# Computed defect formation energy, outward shift of the neighbours and maximum shift of a host atom of selected niobium vacancies

The table lists the defect formation energy, outward shift of the neighbours and maximum shift of a host atom of 15 niobium vacancies. All values were calculated with MACE-MPA-0 in MACE 0.3.16.

```
crystal     crystal structure                                      defect  defect formation energy (eV)  mean outward shift of neighbours (Å)  max. shift of a host atom (Å)
NbMo                     Cmm2  Nb vacancy (site 3 of 3), cell of 23 atoms                          3.55                                -0.023                          0.060
NbP                    I4_1md                Nb vacancy, cell of 35 atoms                          1.05                                -0.048                          0.064
Ta3Nb2C5                 C2/m                Nb vacancy, cell of 29 atoms                          3.89                                 0.051                          0.078
TiNb2MoN4                Pmm2  Nb vacancy (site 2 of 2), cell of 31 atoms                          1.17                                 0.024                          0.116
TiNbCN                    R3m                Nb vacancy, cell of 27 atoms                          3.35                                 0.048                          0.137
Nb4GaSe8                F-43m                Nb vacancy, cell of 25 atoms                          2.51                                 0.010                          0.139
Nb4AsP3                    Cm  Nb vacancy (site 2 of 4), cell of 23 atoms                          2.87                                -0.046                          0.146
Nb5Se4                   I4/m  Nb vacancy (7-fold site), cell of 26 atoms                         -0.32                                -0.067                          0.172
Nb4P3C                   P3m1  Nb vacancy (site 6 of 8), cell of 47 atoms                          1.78                                -0.206                          0.235
TiNbO4                  I-4m2                Nb vacancy, cell of 29 atoms                          2.25                                 0.145                          0.243
TaNb3O8                  Cmmm  Nb vacancy (site 2 of 2), cell of 23 atoms                          1.01                                 0.145                          0.257
LuNbO4                   P2/c                Nb vacancy, cell of 23 atoms                         16.24                                 0.231                          0.261
Y2TaNbO8                   C2                Nb vacancy, cell of 47 atoms                         15.66                                 0.251                          0.403
NaLiTaNbO6                 R3                Nb vacancy, cell of 39 atoms                         14.64                                 0.492                          1.087
NbO2                        –         Nb vacancy, sheet, cell of 35 atoms                          3.83                                 0.360                          1.167
```

Sorted by maximum shift of a host atom, the table starts with the Nb vacancy in NbMo at 0.060 Å. It ends with the Nb vacancy in NbO2 at 1.167 Å. The outward shift of the neighbours and the maximum shift of a host atom tend to rise together. This holds for most, though not necessarily all, entries. The Nb vacancy in Ta3Nb2C5 does not fit this pattern when set beside the Nb vacancy in Nb4P3C. Its outward shift of the neighbours is larger, 0.051 Å against -0.206 Å. Its maximum shift of a host atom is smaller, 0.078 Å against 0.235 Å. The 6 crystals that contain oxygen have a mean maximum shift of a host atom of 0.570 Å. The others have a mean of 0.127 Å. The energies are for neutral defects. The pure elements serve as the source and sink of exchanged atoms.